Each of the 14 crystals with the half-Heusler structure in this table has its transverse speed of sound and lattice parameter a from a PBEsol calculation run in GPAW 26.7.0.

```
crystal,transverse speed of sound (km/s),a (Å)
LiHgAs,1.860,6.286
NbRhPb,2.221,6.211
HfPtSi,2.413,6.048
LuNiP,2.485,5.791
ZrPtSn,2.548,6.331
HfPdSi,2.590,6.012
VFeSb,2.874,5.727
VIrSi,2.898,5.698
NbFeSb,3.170,5.887
HfNiSi,3.173,5.734
TiNiSn,3.190,5.866
LiGaSi,3.622,5.884
TiCoAs,3.715,5.545
VFeP,4.372,5.299
```

Across the table, transverse speeds of sound run from 1.860 km/s for LiHgAs to 4.372 km/s for VFeP. Sorting the table by transverse speed of sound reveals a broad trend: crystals with a higher transverse speed of sound mostly have a smaller lattice parameter a. The rule does not hold for every pair. LiGaSi has a higher transverse speed of sound than VFeSb (3.622 km/s against 2.874 km/s), yet a larger lattice parameter a (5.884 Å against 5.727 Å).